This table gives maximum atomic spin moment and gap between filled and empty levels for 8 point defects in crystals that contain oxygen. Calculations done in SIESTA at the PBEsol level.

| crystal | crystal structure | defect | max. spin moment of an atom (μB) | gap between filled and empty levels (eV) |
|---|---|---|---|---|
| Ta3NbO10 | Amm2 | Nb interstitial, cell of 29 atoms | 0.599 | 0.000 |
| Li2O | R-3m | Li vacancy, +1.6% biaxial strain in the (111) plane, cell of 23 atoms | 0.139 | 0.000 |
| Li3CrO4 | Pmn2_1 | Li-on-Cr antisite, cell of 32 atoms | 0.647 | 0.466 |
| Mg2SiSnO6 | R3 | Au-doped, cell of 40 atoms | 0.480 | 0.354 |
| ZnSiO3 | Ibam | 25% In | 0.245 | 0.000 |
| LiTaO3 | R3c | Ru-doped, cell of 40 atoms | 1.766 | 0.624 |
| SrWO4 | I4_1/a | 12.5% N | 0.712 | 0.307 |
| Hf2GeO6 | C222 | In-doped, cell of 36 atoms | 0.178 | 0.000 |

3 crystals contain lithium. Their mean gap between filled and empty levels is 0.363 eV. The others average 0.132 eV. Crystals with a larger gap between filled and empty levels mostly have a larger maximum atomic spin moment too. Not without exceptions. The Li-on-Cr antisite in Li3CrO4 and SrWO4 with 12.5% N go against this. Gap between filled and empty levels: 0.466 eV for the Li-on-Cr antisite in Li3CrO4, 0.307 eV for SrWO4 with 12.5% N. Maximum atomic spin moment: 0.647 μB for the Li-on-Cr antisite in Li3CrO4, 0.712 μB for SrWO4 with 12.5% N. So the Li-on-Cr antisite in Li3CrO4 has the larger gap between filled and empty levels but the smaller maximum atomic spin moment.